### Computed density and transverse speed of sound of crystals that contain germanium

We calculated the density and transverse speed of sound of 14 crystals that contain germanium with MACE-MPA-0+D3(BJ), using MACE 0.3.16, and the results are collected in the table.

```
crystal        structure  density (g/cm³)  transverse speed of sound (km/s)
Li2GeS3           Cmc2_1             2.56                             2.471
SiGe2Sn3N8            Pm             5.35                             2.803
HfIn4Si2GeO14         Cm             5.67                             2.835
TiGeN2O               Cc             3.61                             2.944
Ge2CO6                C2             4.09                             3.153
Ti2SiGeN4O2           P1             3.22                             3.183
HfGe2SnO8            I-4             7.55                             3.217
Ga8GeSnO16           P-1             5.61                             3.481
Si2GeO6               C2             3.19                             3.484
Ge3Sn3N8            Imm2             7.01                             3.768
Ca3GeO             Pm-3m             3.29                             3.818
SiGe3N4O2             P1             4.15                             3.838
MgGeO3               R32             4.91                             4.480
SiGe3C4            P-43m             5.22                             4.729
```

Of all the crystals listed, HfGe2SnO8 has the highest density (7.55 g/cm³) and Li2GeS3 the lowest (2.56 g/cm³). We see no systematic link between the density and the transverse speed of sound among these crystals.

Calculations of this kind do not show whether all of these crystals can be made, and some of them exist only on paper.